For 6 crystals of space group R-3m, we calculated the formation energy and density of states near the Fermi level with PBEsol, using VASP. The results are collected in the table below.

| crystal | formation energy (eV/atom) | DOS within 0.2 eV of the Fermi level (states/eV per atom) |
|---|---|---|
| MnB2 | -0.38 | 0.6 |
| Al2PCl | -0.33 | 0.4 |
| Mn2Cd3Te5 | -0.13 | 0.4 |
| CoNiGe4 | -0.23 | 0.3 |
| Cd6SbAs3 | 0.13 | 0.3 |
| Ag4Au | -0.02 | 0.3 |

The density of states near the Fermi level and the formation energy largely run against each other here: a higher density of states near the Fermi level usually comes with a lower formation energy. One exception is given by Mn2Cd3Te5 and CoNiGe4: the density of states near the Fermi level is higher for Mn2Cd3Te5 (0.4 states/eV per atom) than for CoNiGe4 (0.3 states/eV per atom), while the formation energy is higher for Mn2Cd3Te5 (-0.13 eV/atom) than for CoNiGe4 (-0.23 eV/atom). Looking at the formation energy, the largest value belongs to Cd6SbAs3 (0.13 eV/atom) and the smallest to MnB2 (-0.38 eV/atom).